Table of films with (110) faces with electron affinity, ionisation energy and minimum direct gap

This table holds electron affinity, ionisation energy and minimum direct gap of 9 films with (110) faces. None of it is measured. I calculated everything with PBEsol in Quantum ESPRESSO 7.5.

| crystal | crystal structure | film | electron affinity (eV) | ionisation energy (eV) | minimum direct gap (eV) |
|---|---|---|---|---|---|
| Cs2PdF6(110) | Fm-3m | 6.3 Å | 4.74 | 7.08 | 2.340 |
| C(110) | diamond | 6.3 Å, H-capped | 1.05 | 3.32 | 2.276 |
| K2Tl3I5(110) | – | 15 Å, K at the surface | 3.15 | 4.92 | 2.203 |
| Ti3Sn3Se2S10(110) | – | 8 Å, Se at the surface | 5.53 | 6.08 | 0.556 |
| Si(110) | diamond | 15.4 Å, H-capped | 3.86 | 4.62 | 0.756 |
| CsI(110) | CsCl type | 9.6 Å | 1.55 | 4.93 | 3.374 |
| CdS(110) | zinc blende | 12.4 Å | 4.54 | 5.98 | 1.440 |
| GaB2As3(110) | Cmc2_1 | 10.7 Å | 4.06 | 4.85 | 1.438 |
| SiGe(110) | zinc blende | 3.9 Å, H-capped | 2.87 | 4.97 | 2.093 |

Of all entries, Cs2PdF6(110) has the highest ionisation energy (7.08 eV) and C(110) the lowest (3.32 eV). Crystals with a larger electron affinity mostly have a higher ionisation energy too. Si(110) and CsI(110) go against this. Si(110) has the larger electron affinity (3.86 eV against 1.55 eV), yet its ionisation energy is lower: 4.62 eV against 4.93 eV.